### A look at maximum atomic spin moment and degree of spin polarisation near the Fermi level in crystals of space group P2/m

What follows are the calculated maximum atomic spin moment and degree of spin polarisation near the Fermi level of 14 crystals of space group P2/m. The method was PBE, and the program was VASP 6.6.1. Unlike the other columns, the mean atomic mass is not a calculated value. It is read off the formula.

| crystal | max. spin moment of an atom (μB) | degree of spin polarisation (%) | mean atomic mass (u) |
|---|---|---|---|
| CoCu3Au2 | 1.653 | 52.2 | 107.3 |
| FeNi2Pt | 2.877 | 67.1 | 92.1 |
| Mn3FeSb4 | 3.210 | 28.2 | 88.5 |
| Co4NiPtRu2 | 1.743 | 21.6 | 86.5 |
| MnFe2Pd3 | 3.767 | 52.4 | 81.0 |
| Co3Ni4Ag | 1.770 | 75.7 | 64.9 |
| CrCuWS4 | 2.261 | 34.9 | 61.1 |
| ZnFe6Ge | 2.479 | 13.3 | 59.1 |
| MnFe2Ni3 | 3.269 | 32.7 | 57.1 |
| MnFeCoNi | 2.092 | 9.1 | 57.1 |
| FeMo3N4 | 2.599 | 1.6 | 50.0 |
| NaNbCrS4 | 2.579 | 61.2 | 42.3 |
| MnWB8 | 0.675 | 14.2 | 32.5 |
| Li2VInO4 | 1.815 | 100.0 | 30.5 |

The degree of spin polarisation near the Fermi level is highest for Li2VInO4 (100.0 %) and lowest for FeMo3N4 (1.6 %). For this set of crystals, the degree of spin polarisation near the Fermi level does not track the mean atomic mass.